You'll find 7 crystals that contain copper listed below together with their density, mean nearest-neighbour distance and refractive index at 193 nm, each calculated with PBEsol using GPAW.

| crystal | density (g/cm³) | mean nearest-neighbour distance (Å) | refractive index at 193 nm |
|---|---|---|---|
| GaInCu2S4 (I-42m) | 4.6 | 2.3101 | 2.0 |
| AlCuSe2 (R3m) | 4.8 | 2.3681 | 1.9 |
| ZnCuAgSiSe4 (I-4) | 5.4 | 2.3776 | 2.1 |
| Cu2HgGeTe2S2 (Fmm2) | 6.3 | 2.4066 | 1.7 |
| Cu2HgGeTe3S (Cm) | 6.6 | 2.4239 | 1.5 |
| Cu2HgGeTe4 (I-42m) | 6.8 | 2.5872 | 1.4 |
| Cu2HgSnTe4 (I-4) | 6.8 | 2.6088 | 1.3 |

The refractive index at 193 nm is highest for ZnCuAgSiSe4, at 2.1, and lowest for Cu2HgSnTe4, at 1.3. There is a general tendency for the mean nearest-neighbour distance to be smaller where the refractive index at 193 nm is higher. The trend breaks down for ZnCuAgSiSe4 and GaInCu2S4. Although ZnCuAgSiSe4 has the higher refractive index at 193 nm of the two (2.1 and 2.0), its mean nearest-neighbour distance is larger than that of GaInCu2S4 (2.3776 Å and 2.3101 Å). Split the table into the 4 crystals that contain tellurium and the rest, and the mean refractive index at 193 nm is 1.5 in the first group and 2.0 in the second.